## Bulk modulus, mean nearest-neighbour distance and formation energy of crystals of three elements

Below are bulk modulus, mean nearest-neighbour distance and formation energy of 10 crystals of three elements. The values come from PET-OMAD-S calculations run in UPET 0.3.1.

```
crystal      structure  bulk modulus (GPa)  mean nearest-neighbour distance (Å)  formation energy (eV/atom)
Y2TlAg         Heusler                64.2                                 3.17                       -0.42
TiNbN2            C2/m               277.0                                 2.13                       -1.58
YPtSb     half-Heusler               104.6                                 2.83                       -1.23
TiInAu    half-Heusler               120.5                                 2.71                       -0.30
TiAlRu2        Heusler               203.0                                 2.61                       -0.77
Ti2Zn5Rh        I4/mmm               127.0                                 2.66                       -0.27
BaMgAl3          I-4m2                45.3                                 2.87                       -0.17
ScBiS2            C2/c                63.0                                 2.59                       -1.29
Ti3Ru2Os         P-3m1               215.3                                 2.64                       -0.72
HfAlC2          P4/mmm               212.4                                 2.22                       -0.11
```

In most pairs of crystals, the one with the larger mean nearest-neighbour distance has the lower bulk modulus. An exception: TiInAu has a larger mean nearest-neighbour distance than ScBiS2 (2.71 Å, 2.59 Å), while its bulk modulus of 120.5 GPa is higher than the 63.0 GPa of ScBiS2.